### A comparison of Poisson's ratio and bulk modulus for crystals that contain tellurium

The table below lists the Poisson's ratio and bulk modulus of 11 crystals that contain tellurium, all of which were calculated with PBEsol in the unnamed code.

```
crystal,Poisson's ratio,bulk modulus (GPa)
ZnAg2GeTe4 (I-4),0.3428,49.16
LaBiTe2F2 (P3m1),0.3825,46.91
CdCu2SiTe4 (Aem2),0.3505,52.55
Mg3Te2Se (Immm),0.2288,53.71
Cd3HgTeSe2S (Cm),0.3686,50.29
Sn5Te4Se (I4/mmm),0.2524,48.26
Sn4TeSeS6 (R3m),0.2508,38.55
Pb6Te4SeS (Cmmm),0.2598,47.29
MgHgTe2 (P3m1),0.3587,38.53
Sn2Pb2TeSe2S (P4/mmm),0.2770,52.98
In4Te5S (Cm),0.2634,21.77
```

At 53.71 GPa, the bulk modulus of Mg3Te2Se is the highest in the table, whereas In4Te5S has the lowest bulk modulus, with 21.77 GPa. Comparing the Poisson's ratio with the bulk modulus, no clear relation between the two can be seen for these crystals. With a Poisson's ratio of 0.2598, Pb6Te4SeS is very close to In4Te5S at 0.2634, yet the bulk modulus of Pb6Te4SeS is 47.29 GPa compared with 21.77 GPa for In4Te5S.